# Table of lattice parameter b and effective hole mass for crystals of space group P-1

For 7 crystals of space group P-1, the lattice parameter b and effective hole mass were calculated with HSE06+D3(BJ), using the unnamed code, and are collected in the table below. The calculations say nothing about whether all of these crystals can be made. Some of them have so far only been described on paper.

| crystal | b (Å) | hole mass (mₑ) |
|---|---|---|
| SnAs2H22C16Br6F2 | 8.84 | 4.43 |
| H5C9Cl | 8.55 | 3.26 |
| C4S3Br4 | 8.12 | 2.80 |
| HgH4C3NCl2 | 8.07 | 1.37 |
| C4S3Cl4 | 7.87 | 3.87 |
| PH2SeC8F3 | 6.16 | 2.19 |
| H3Se2C4NO | 6.03 | 0.53 |

The largest effective hole mass belongs to SnAs2H22C16Br6F2, at 4.43 mₑ. The smallest effective hole mass belongs to H3Se2C4NO, at 0.53 mₑ. The lattice parameter b mostly follows the effective hole mass: crystals with a larger effective hole mass generally show a larger lattice parameter b. Compare C4S3Cl4 with C4S3Br4: the effective hole mass is larger for C4S3Cl4 (3.87 mₑ) than for C4S3Br4 (2.80 mₑ), while the lattice parameter b of C4S3Cl4 (7.87 Å) is smaller than that of C4S3Br4 (8.12 Å). This is an exception to the tendency.